**Crystals of space group P-3m1 that contain nitrogen compared by maximum zone-centre phonon frequency without LO shift, minimum optical phonon frequency and formation energy**

Calculations with PET-OMat-S in UPET give the maximum zone-centre phonon frequency without LO shift, minimum optical phonon frequency and formation energy shown here. The set holds 9 crystals of space group P-3m1 that contain nitrogen.

```
crystal   max. phonon at Γ, no LO shift (cm⁻¹)  min. optical phonon at Γ (cm⁻¹)  formation energy (eV/atom)
ScInBN3                                   1048                             -416                      -0.097
TiMo2CN2                                   607                              -35                      -0.597
HfNbN2                                     648                               96                      -1.414
TaRuN2                                     570                              -66                      -0.308
HfVN2                                      536                              148                      -1.151
HfTaN2                                     463                              105                      -1.169
ZrRu5N6                                    591                             -231                       0.244
Hf4BS2N                                    597                               70                      -1.380
Hf4In2CN                                   611                               45                      -0.897
```

In most cases, the minimum optical phonon frequency is lower when the formation energy is higher. This is a tendency, not a law. One exception is HfVN2 compared with HfNbN2. The formation energy of HfVN2 is higher (-1.151 eV/atom against -1.414 eV/atom). Its minimum optical phonon frequency, 148 cm⁻¹, is still higher than the 96 cm⁻¹ of HfNbN2. The 5 crystals that contain hafnium have a mean formation energy of -1.202 eV/atom. The others average -0.190 eV/atom. Check the table for negative frequencies first. Each one is an imaginary frequency. Its presence shows that the structure is not stable in this form.